Crystals that contain tin: shear modulus, electron mean free path at 300 K, product of resistivity and mean free path and longitudinal speed of sound

The shear modulus, electron mean free path at 300 K, product of resistivity and mean free path and longitudinal speed of sound given here for 6 crystals that contain tin were obtained by calculation, using PBEsol as implemented in the unnamed code.

| crystal | shear modulus (GPa) | electron mean free path at 300 K (nm) | resistivity × mean free path (×10⁻¹⁶ Ω m²) | longitudinal speed of sound (km/s) |
|---|---|---|---|---|
| NiPdSn2 (P-3m1) | 43.3 | 12.0 | 9.224 | 4.47 |
| AuRhSn2 (P-3m1) | 38.4 | 9.4 | 10.153 | 3.98 |
| IrSn2 (fluorite) | 36.5 | 8.1 | 11.362 | 3.99 |
| InCu2Sn (P-6m2) | 33.6 | 16.4 | 9.387 | 4.07 |
| AgAuPd2Sn2 (P-3m1) | 25.2 | 6.4 | 14.202 | 3.74 |
| CuAgSn (half-Heusler) | 23.6 | 15.1 | 8.457 | 3.81 |

In most cases, a crystal whose shear modulus is higher also has a longitudinal speed of sound that is higher, although there are exceptions. Compare AuRhSn2 with InCu2Sn. Although AuRhSn2 has the higher shear modulus (38.4 GPa, against 33.6 GPa for InCu2Sn), its longitudinal speed of sound of 3.98 km/s is lower than the 4.07 km/s of InCu2Sn. The shear modulus ranges from 23.6 GPa for CuAgSn to 43.3 GPa for NiPdSn2.